Calculations with PBEsol, performed in GPAW, provide the Fermi velocity and mean nearest-neighbour distance of the 13 crystals that contain copper gathered in the following table.

| crystal | structure | mean Fermi velocity (×10⁵ m/s) | mean nearest-neighbour distance (Å) |
|---|---|---|---|
| CuPtW2 | Pmm2 | 4.04 | 2.678 |
| BeCuS2 | P-4m2 | 3.07 | 2.130 |
| AlCu2Ag | Heusler | 12.53 | 2.600 |
| CuAgPd2 | Heusler | 3.13 | 2.658 |
| CuPd3 | Cmmm | 3.33 | 2.683 |
| Cu2SnSb | Cmmm | 10.29 | 2.895 |
| AlCu2Sn | P-6m2 | 10.72 | 2.489 |
| AlNiCuPt | F-43m | 6.54 | 2.546 |
| Cu2Ag | P-3m1 | 11.24 | 2.565 |
| Ga2Cu | P4/mmm | 10.71 | 2.518 |
| CuSe | zinc blende | 5.46 | 2.343 |
| ZrCu | P4/nmm | 4.73 | 2.686 |
| CoCu2Sn | P-6m2 | 2.18 | 2.406 |

For these crystals, the Fermi velocity and the mean nearest-neighbour distance appear to vary independently of one another. A similar Fermi velocity does not guarantee a similar mean nearest-neighbour distance. For BeCuS2 and CuAgPd2, the Fermi velocities are 3.07 ×10⁵ m/s and 3.13 ×10⁵ m/s, while the mean nearest-neighbour distances are 2.130 Å and 2.658 Å.